**Table of Fermi velocity and density of states near the Fermi level for crystals of three elements**

The Fermi velocity and density of states near the Fermi level of 9 crystals of three elements were calculated with PBE, using SIESTA, and are collected in the table. All structures were first relaxed using r2SCAN. Unlike the other columns, the mean atomic mass comes directly from the formula.

```
crystal           mean Fermi velocity (×10⁵ m/s)  mean atomic mass (u)  DOS within 0.2 eV of the Fermi level (states/eV per atom)
MgGeP2 (R-3m)                                5.6                  39.7                                                      0.489
ZrVC2 (R3m)                                  2.6                  41.5                                                      0.615
TiMoC2 (R-3m)                                5.2                  42.0                                                      0.335
Nb2BC (R-3m)                                 5.0                  52.2                                                      0.402
Mo2BC (R-3m)                                 4.0                  53.7                                                      0.383
Ru2BC (R-3m)                                 4.5                  56.2                                                      0.479
Ti2CuAg (P3m1)                               2.0                  66.8                                                      0.845
TiTaRu2 (P-6m2)                              3.6                 107.7                                                      0.942
TiTaRu2 (P4/mmm)                             3.0                 107.7                                                      0.810
```

The extremes of Fermi velocity are MgGeP2 with 5.6 ×10⁵ m/s and Ti2CuAg with 2.0 ×10⁵ m/s. On the whole, the density of states near the Fermi level is lower where the Fermi velocity is higher. The tendency does not hold for MgGeP2 and Mo2BC. Although MgGeP2 has the higher Fermi velocity of the two (5.6 ×10⁵ m/s, 4.0 ×10⁵ m/s), its density of states near the Fermi level of 0.489 states/eV per atom is higher than the 0.383 states/eV per atom of Mo2BC.